We calculated the elastic constant C33, elastic constant C12, shear modulus and elastic constant C44 of 13 crystals that contain lutetium with MACE-MPA-0, using MACE 0.3.16, and collected the results in the table below.

\begin{tabular}{lrrrrr}
\hline
crystal & structure & C33 (GPa) & C12 (GPa) & shear modulus (GPa) & C44 (GPa) \\
\hline
LuScAl2O6 & R3 & 320 & 152 & 89.8 & 95.54 \\
Lu2PN & P4/mmm & 279 & 110 & 89.8 & 80.46 \\
LuAuO2 & P6\_3/mmc & 275 & 75 & 42.5 & 22.13 \\
LaLuAl2O6 & P-3m1 & 257 & 114 & 60.2 & 120.33 \\
LuGaIn2O6 & P-6m2 & 223 & 154 & 56.0 & 64.64 \\
LuTaO4 & I-4m2 & 207 & 97 & 48.6 & 31.11 \\
LaLu2YO6 & P-3m1 & 205 & 128 & 58.7 & 60.94 \\
LuGaO3 & R3c & 189 & 149 & 66.8 & 64.48 \\
CaLu2CrO6 & R-3 & 168 & 106 & 53.4 & 36.71 \\
LuTiSO2 & P4/mmm & 151 & 148 & 42.7 & 11.75 \\
Lu2YAlO6 & R32 & 140 & 152 & 35.4 & 32.63 \\
ErLu & WC type & 106 & 34 & 25.9 & 29.21 \\
LuMg2 & P6\_3/mmc & 63 & 50 & 11.9 & 18.78 \\
\hline
\end{tabular}

The data showed a general tendency for the shear modulus to be higher where the elastic constant C33 was higher. One deviation concerned LuAuO2 and LuGaO3. Although LuAuO2 had the higher elastic constant C33, with 275 GPa against 189 GPa, its shear modulus (42.5 GPa) was lower than that of LuGaO3 (66.8 GPa).